Mean nearest-neighbour distance and Fermi velocity of crystals that contain arsenic

This table gives mean nearest-neighbour distance and Fermi velocity for 10 crystals that contain arsenic. The values are not measured. They were calculated with r2SCAN, using the unnamed plane-wave code.

| crystal | structure | mean nearest-neighbour distance (Å) | mean Fermi velocity (×10⁵ m/s) |
|---|---|---|---|
| CdAs | rock salt | 2.8035 | 8.995 |
| GaInAs2 | R-3m | 2.7171 | 7.746 |
| GaInAs2 | C2/m | 2.7119 | 7.211 |
| WAs2 | I4/mmm | 2.6576 | 5.154 |
| PtAs2 | P-3m1 | 2.5287 | 10.583 |
| Ru2AsTe | Pmm2 | 2.5211 | 3.990 |
| Mo2AsP | P-6m2 | 2.4791 | 5.866 |
| Ru2AsSe | Pmm2 | 2.4768 | 3.403 |
| CuGeAsTe | R3m | 2.4382 | 4.420 |
| FeAs | zinc blende | 2.2529 | 3.710 |

The largest mean nearest-neighbour distance in the table belongs to CdAs (2.8035 Å), and the smallest to FeAs (2.2529 Å). The Fermi velocity and the mean nearest-neighbour distance tend to rise together: a higher Fermi velocity usually goes with a larger mean nearest-neighbour distance. The tendency does not hold for PtAs2 and GaInAs2 (R-3m). For PtAs2, the Fermi velocity is 10.583 ×10⁵ m/s and the mean nearest-neighbour distance is 2.5287 Å. For GaInAs2 (R-3m), they are 7.746 ×10⁵ m/s and 2.7171 Å. So PtAs2 has the higher Fermi velocity but the smaller mean nearest-neighbour distance.